For 6 crystals of three elements, the table gives band gaps. Everything in it was computed with r2SCAN+rVV10 in VASP. The mean atomic mass doesn't come out of the calculations at all. It is fixed by the formula.

| crystal | structure | band gap (eV) | mean atomic mass (u) |
|---|---|---|---|
| Tl2PtSb2 | Immm | 0.00 | 169.47 |
| NaScTe2 | P4/nmm | 0.02 | 80.79 |
| Sr2Sb3P | P-3m1 | 0.00 | 95.25 |
| Sr2PbSe3 | P-3m1 | 2.08 | 103.23 |
| Al2GaN3 | Imm2 | 3.83 | 27.62 |
| ZnCd2Te3 | P6/mmm | 0.00 | 112.17 |

As a rule, a higher mean atomic mass goes along with a smaller band gap in this table, though it doesn't hold for every pair. A case that breaks the pattern is Sr2PbSe3. Its mean atomic mass is higher than that of NaScTe2 (103.23 u vs. 80.79 u), and still its band gap is larger, 2.08 eV against 0.02 eV for NaScTe2.